Point defects in crystals that contain oxygen: distance to the site's neighbours, maximum gap near the Fermi level and change in volume per atom

The unnamed code was used to calculate the distance to the site's neighbours, maximum gap near the Fermi level and change in volume per atom of 9 point defects in crystals that contain oxygen with PBEsol, and the results were entered in the table.

\begin{tabular}{lrrrrr}
\hline
crystal & crystal structure & defect & mean distance to neighbours (Å) & max. gap near the Fermi level (eV) & change in volume (\%) \\
\hline
In2O3 & R-3c & 25\% Cu & 2.027 & 0.25 & -6.686 \\
BiVO4 & I4\_1/a & Ti-doped, cell of 24 atoms & 1.836 & 1.90 & -0.644 \\
AlGa2InO6 & R3 & Si-doped, cell of 40 atoms & 1.857 & 2.49 & 0.113 \\
Ta3VO10 & Pm & 2.5\% N & 1.983 & 0.40 & 0.307 \\
MgO & rock salt & Re-doped, cell of 54 atoms & 2.179 & 3.32 & 0.474 \\
Ga4SiSnO10 & Amm2 & 10\% N & 1.940 & 0.98 & 1.466 \\
Sc2GaInO6 & R3 & Sn-doped, cell of 40 atoms & 2.105 & 2.94 & 2.305 \\
Mg2GeO4 & spinel & P-doped, cell of 56 atoms & 2.125 & 1.42 & 3.220 \\
CsIO3 & R3m & P-doped, cell of 45 atoms & 2.370 & 1.27 & 3.740 \\
\hline
\end{tabular}

A larger distance to the site's neighbours mostly went together with a larger change in volume per atom. Compared with Si-doped AlGa2InO6, In2O3 with 25% Cu had a larger distance to the site's neighbours, 2.027 Å against 1.857 Å, but a smaller change in volume per atom, −6.686 % against 0.113 %, contrary to the tendency. The tendency did not hold for Re-doped MgO and Sn-doped Sc2GaInO6 either. Of the two, Re-doped MgO had the larger distance to the site's neighbours (2.179 Å, against 2.105 Å for Sn-doped Sc2GaInO6), and yet the change in volume per atom of Re-doped MgO, 0.474 %, was smaller than the 2.305 % of Sn-doped Sc2GaInO6. For the 3 crystals that contain indium, the mean change in volume per atom came to −1.423 %. The remaining crystals averaged 1.427 %.